Calculated elastic constant C11, product of resistivity and mean free path and Young's modulus of crystals that contain niobium

This table collects calculated elastic constant C11, product of resistivity and mean free path and Young's modulus for 18 crystals that contain niobium, obtained with PBEsol as implemented in the unnamed plane-wave code.

```
crystal	structure	C11 (GPa)	resistivity × mean free path (×10⁻¹⁶ Ω m²)	Young's modulus (GPa)
TiNbC2	P4/mmm	576	9.62	533
Nb2W2CN	P4mm	537	12.15	445
ZrNb2CN2	I4/mmm	494	7.26	412
TiNbC2	P-3m1	472	11.71	400
NbCo2Ru	P4/mmm	389	6.36	351
NbVCO	P3m1	497	15.00	339
TaNbMoP3	P-6	317	15.06	331
HfNbVN3	I4mm	528	6.87	294
TiNbN	P3m1	420	29.57	289
NbMo2	P-3m1	384	6.81	273
NbZn2	cubic Laves	298	17.25	242
NbAlCoCu	P4mm	262	11.37	223
Nb3AlCu2	P4/mmm	279	9.92	182
TiNbB	P3m1	315	12.65	173
Nb3Cu2	I4/mmm	245	9.91	168
Nb2Mo	P-3m1	294	5.62	156
NbRuSi	half-Heusler	253	7.57	151
NbCu	NiAs type	197	22.66	100
```

In general, a higher Young's modulus goes with a higher elastic constant C11 in this table, though not in every case. Compared with HfNbVN3, TiNbC2 (P-3m1) has the higher Young's modulus (400 GPa against 294 GPa), but its elastic constant C11, 472 GPa, is lower than the 528 GPa of HfNbVN3. Taking only the 5 crystals that contain carbon, the mean elastic constant C11 comes to 515 GPa. The remaining crystals give 322 GPa.